Below are product of resistivity and mean free path, Drude plasma energy, volume per atom and density of 9 crystals of two elements. All values come from PBE calculations in VASP 6.6.1.

| crystal | structure | resistivity × mean free path (×10⁻¹⁶ Ω m²) | Drude plasma energy (eV) | volume per atom (Å³) | density (g/cm³) |
|---|---|---|---|---|---|
| LiMg | P4/mmm | 9.857 | 6.99 | 20.18 | 1.3 |
| IrS2 | rutile | 10.855 | 3.71 | 17.90 | 7.9 |
| Ti2Ag | P6_3/mmc | 11.641 | 3.21 | 17.60 | 6.4 |
| Al3Ag | P-6m2 | 8.108 | 8.80 | 16.84 | 4.7 |
| ScRu | CsCl type | 6.385 | 7.31 | 16.59 | 7.3 |
| Al3Ni | Cmmm | 8.926 | 6.62 | 14.26 | 4.1 |
| CoCu | P3m1 | 8.164 | 6.34 | 11.43 | 8.9 |
| CoCu | I4_1/amd | 8.020 | 6.15 | 11.41 | 8.9 |
| HfH2 | I4/mmm | 18.885 | 3.95 | 8.70 | 11.5 |

LiMg has the largest volume per atom in the table, 20.18 Å³. The smallest volume per atom, 8.70 Å³, belongs to HfH2. A higher density generally goes with a smaller volume per atom in this set. One exception is IrS2 compared with Al3Ni: its density is higher (7.9 g/cm³ against 4.1 g/cm³), but its volume per atom is larger (17.90 Å³ against 14.26 Å³). The higher density of IrS2 despite its larger volume per atom follows from its mean atomic mass, 85 u compared with 35 u for Al3Ni.